Below are 6 films that contain tellurium with their band gap and electron affinity, all calculated with PBEsol using Quantum ESPRESSO.

| crystal | crystal structure | film | band gap (eV) | electron affinity (eV) |
|---|---|---|---|---|
| ZnCdTe2(11-20) | P3m1 | 6.6 Å | 1.921 | 3.55 |
| Cd2TeS(11-20) | – | 8 Å, Te at the surface | 1.842 | 3.80 |
| Zn2Cd2Te3S(11-20) | – | 9 Å, S at the surface | 1.387 | 4.05 |
| Cd2TeSe(100) | P4/nmm | 8.3 Å | 0.831 | 3.89 |
| HgTe(11-20) | wurtzite | 9.2 Å | 0.829 | 4.20 |
| Ge4SnTe4S(11-20) | R3m | 8.4 Å | 0.622 | 4.07 |

Of these, HgTe(11-20) has the largest electron affinity (4.20 eV) and ZnCdTe2(11-20) the smallest electron affinity (3.55 eV). As a tendency, the electron affinity is smaller where the band gap is larger. The tendency does not hold for Zn2Cd2Te3S(11-20) against Cd2TeSe(100). With a band gap of 1.387 eV against 0.831 eV, Zn2Cd2Te3S(11-20) still has an electron affinity of 4.05 eV, which is larger than the 3.89 eV of Cd2TeSe(100).